Films that contain tin: electron affinity, surface energy and ionisation energy

For 10 films that contain tin, the electron affinity, surface energy and ionisation energy below were computed with HSE06 using the unnamed plane-wave code.

```
crystal	crystal structure	film	electron affinity (eV)	surface energy (J/m²)	ionisation energy (eV)
MgSn2Pb2Se5(100)	Imm2	8.3 Å	3.2	0.23	4.7
Zn2GeSnAs4(100)	I-4	14.4 Å	4.5	0.87	5.4
BeAg2SnS4(100)	I-4	11.3 Å	3.6	0.70	6.0
Ba2Sn3O8(110)	C2/m	11.4 Å	2.3	0.80	5.9
CaSnO3(11-20)	R-3	5.5 Å	3.1	1.14	7.0
Ag2SnTe2Se(010)	Cmc2_1	13.4 Å	4.4	0.10	5.4
SnO2(110)	Pbcn	3.7 Å	5.3	1.17	8.9
Cd2SiSnP4(100)	I-4	8.6 Å	3.9	0.87	5.4
Sn2Te5(100)	C2/m	11.7 Å	3.6	0.05	5.0
CdSnO3(11-20)	R3c	8.3 Å	5.2	1.20	7.4
```

Crystals with a higher ionisation energy mostly have a higher surface energy as well. BeAg2SnS4(100) goes against this: its ionisation energy is higher than that of Zn2GeSnAs4(100) (6.0 eV against 5.4 eV), yet its surface energy is lower (0.70 J/m² against 0.87 J/m²). The surface energy is highest for CdSnO3(11-20), at 1.20 J/m², and lowest for Sn2Te5(100), at 0.05 J/m².